# Crystals that contain chlorine: band gap, maximum zone-centre phonon frequency without LO shift and density

Values of band gap, maximum zone-centre phonon frequency without LO shift and density are given for 13 crystals that contain chlorine. All were obtained from r2SCAN calculations performed with the unnamed code.

| crystal | band gap (eV) | max. phonon at Γ, no LO shift (cm⁻¹) | density (g/cm³) |
|---|---|---|---|
| Ca4ClF7 (Pm) | 6.6 | 422.80 | 3.0 |
| Cd2BiCl (R3m) | 0.0 | 151.90 | 5.6 |
| LiH2ClO (Cmcm) | 6.2 | 3521.05 | 1.8 |
| PdSnCl6 (R-3) | 0.0 | 265.65 | 3.8 |
| Cu3TeS3Cl (R3m) | 1.0 | 352.84 | 4.7 |
| Ba4ClF7 (Pm) | 6.7 | 338.83 | 4.8 |
| Cs2Pb2Br3Cl3 (P-4m2) | 2.2 | 211.37 | 4.3 |
| LaClO (P4/nmm) | 4.6 | 463.72 | 5.4 |
| Cs2AgBiCl6 (Fm-3m) | 2.2 | 275.38 | 4.2 |
| Cs2ScAgCl6 (Fm-3m) | 3.7 | 295.93 | 3.7 |
| InAgAsCl (P3m1) | 0.7 | 235.83 | 4.9 |
| La2SbClF2 (P4mm) | 0.5 | 284.52 | 5.9 |
| La5Pb3Cl (P6_3/mcm) | 0.0 | 200.89 | 7.8 |

- Where the maximum zone-centre phonon frequency without LO shift is higher, the band gap is mostly larger too.
- La2SbClF2 departs from this tendency: its maximum zone-centre phonon frequency without LO shift is higher than that of Cs2Pb2Br3Cl3 (284.52 cm⁻¹ against 211.37 cm⁻¹), yet its band gap is smaller (0.5 eV against 2.2 eV).
- The 3 crystals in the table that contain fluorine differ in mean band gap from the others: 4.6 eV compared with 2.1 eV.